**Crystals that contain tin compared by density and mean nearest-neighbour distance**

For 15 crystals that contain tin, the density and mean nearest-neighbour distance below were computed with rigid-ion Morse using LAMMPS 22 Jul 2025. No calculation is needed for the mean atomic mass: the formula gives it.

```
crystal            mean atomic mass (u)  density (g/cm³)  mean nearest-neighbour distance (Å)
SnO2 (P4_2/mnm)                    50.2             6.97                                2.039
Zn2SnO4 (Pbam)                     44.8             6.55                                1.970
Zr3SnO8 (I-42m)                    43.4             6.51                                2.117
SiGeSn2O8 (P2/m)                   38.8             6.23                                1.877
SiGeSn2O8 (C2/m)                   38.8             6.21                                1.892
Sr2ZrSnO6 (I4/m)                   48.1             5.81                                2.176
SrCaSn2O6 (Fm-3m)                  46.1             5.80                                2.188
Sr2ZrSnO6 (P4mm)                   48.1             5.73                                2.214
ZrSiGeSnO8 (Pmmm)                  36.6             5.69                                1.911
BaCaSnO4 (Cmc2_1)                  51.4             5.66                                2.170
SrAl2SnO6 (Imm2)                   35.6             5.61                                1.945
ZrSi2SnO8 (Immm)                   32.8             5.29                                1.844
ZrSi2SnO8 (Pmmm)                   32.8             5.22                                1.892
Si2GeSnO8 (I-4m2)                  31.3             5.10                                1.667
Si3SnO8 (R3m)                      27.6             2.33                                1.630
```

- The largest mean nearest-neighbour distance belongs to Sr2ZrSnO6 (P4mm) (2.214 Å), the smallest to Si3SnO8 (1.630 Å).
- Broadly, mean nearest-neighbour distance and mean atomic mass rise together, so a larger mean nearest-neighbour distance usually means a higher mean atomic mass.
- SrCaSn2O6 goes against this: its mean nearest-neighbour distance is larger than that of SnO2 (2.188 Å against 2.039 Å), yet its mean atomic mass is lower (46.1 u against 50.2 u).
- Sr2ZrSnO6 (P4mm) and BaCaSnO4 likewise run against the trend, since the mean nearest-neighbour distance of Sr2ZrSnO6 (P4mm) is larger, 2.214 Å compared with 2.170 Å, while its mean atomic mass is lower, 48.1 u compared with 51.4 u.